### Films with (11-20) faces: density of states near the Fermi level and work function

The table below gives the density of states near the Fermi level and work function for 15 films with (11-20) faces. All numbers come from PBEsol calculations run in VASP. A relaxation with PBE was done first. The calculations here use the resulting structures.

```
crystal           crystal structure                   film  DOS within 0.2 eV of the Fermi level (states/eV per atom)  work function (eV)
KTiS2(11-20)                   R-3m                  5.5 Å                                                       0.49                 3.2
Be(11-20)                       hcp                 10.2 Å                                                       0.08                 4.1
VN(11-20)                   WC type                  5.5 Å                                                       0.80                 4.1
TaVC2(11-20)                      –  9 Å, V at the surface                                                       0.48                 4.2
Ge3C(11-20)                     R3m                  7.3 Å                                                       0.23                 4.3
CoAg(11-20)                    R-3m                  9.5 Å                                                       1.19                 4.3
ScAuGe(11-20)                P6_3mc                  4.4 Å                                                       0.44                 4.4
CuAuSnBi(11-20)                P3m1                  8.9 Å                                                       0.44                 4.5
NaSn2As2(11-20)                R-3m                  8.1 Å                                                       0.59                 4.5
MoP(11-20)                  WC type                  9.7 Å                                                       0.90                 4.6
WMo2N3(11-20)                     –  9 Å, W at the surface                                                       0.65                 4.7
CoNiAs2(11-20)                P-3m1                  5.4 Å                                                       0.81                 4.9
CoNiSi3Ge(11-20)                R3m                  7.7 Å                                                       0.44                 5.0
CoPtSi4(11-20)                 R-3m                  7.8 Å                                                       0.42                 5.1
FeCuSe2(11-20)                 P3m1                  5.9 Å                                                       0.50                 5.4
```

Of all crystals in the table, CoAg(11-20) has the highest density of states near the Fermi level, at 1.19 states/eV per atom. Be(11-20) has the lowest density of states near the Fermi level, at 0.08 states/eV per atom. The work function does not show a clear connection to the density of states near the Fermi level here. A mean density of states near the Fermi level of 0.37 states/eV per atom is found for the 3 crystals that contain germanium. The remaining crystals give a mean of 0.61 states/eV per atom.